I ran PBEsol calculations in VASP 6.6.1 for 9 films with (110) faces that contain oxygen, and the table gives their minimum direct gap, ionisation energy and mean nearest-neighbour distance.

| crystal | crystal structure | film | minimum direct gap (eV) | ionisation energy (eV) | mean nearest-neighbour distance (Å) |
|---|---|---|---|---|---|
| SiO2(110) | rutile | 5.9 Å | 4.1 | 8.16 | 1.70 |
| TaBO4(110) | I4_1/amd | 6.6 Å | 3.4 | 7.98 | 1.58 |
| ZrSiO4(110) | I4_1/amd | 4.7 Å | 4.0 | 7.81 | 1.73 |
| YVO4(110) | I4_1/amd | 5.0 Å | 3.1 | 7.58 | 1.80 |
| SnO2(110) | rutile | 13.5 Å | 0.9 | 7.55 | 2.03 |
| TiSiO4(110) | Imm2 | 14.6 Å | 0.8 | 6.29 | 1.66 |
| CdO(110) | zinc blende | 3.6 Å | 1.0 | 5.84 | 2.09 |
| LaSO(110) | Cmce | 10.7 Å | 1.9 | 3.54 | 2.21 |
| BaO(110) | rock salt | 5.9 Å | 0.9 | 2.53 | 2.66 |

Crystals with a higher ionisation energy mostly have a smaller mean nearest-neighbour distance. The tendency does not hold for ZrSiO4(110) and TiSiO4(110). With 7.81 eV against 6.29 eV, ZrSiO4(110) has the higher ionisation energy, but its mean nearest-neighbour distance, 1.73 Å, is larger than that of TiSiO4(110), 1.66 Å. In this set, BaO(110) has the largest mean nearest-neighbour distance and TaBO4(110) the smallest mean nearest-neighbour distance, with values of 2.66 Å and 1.58 Å.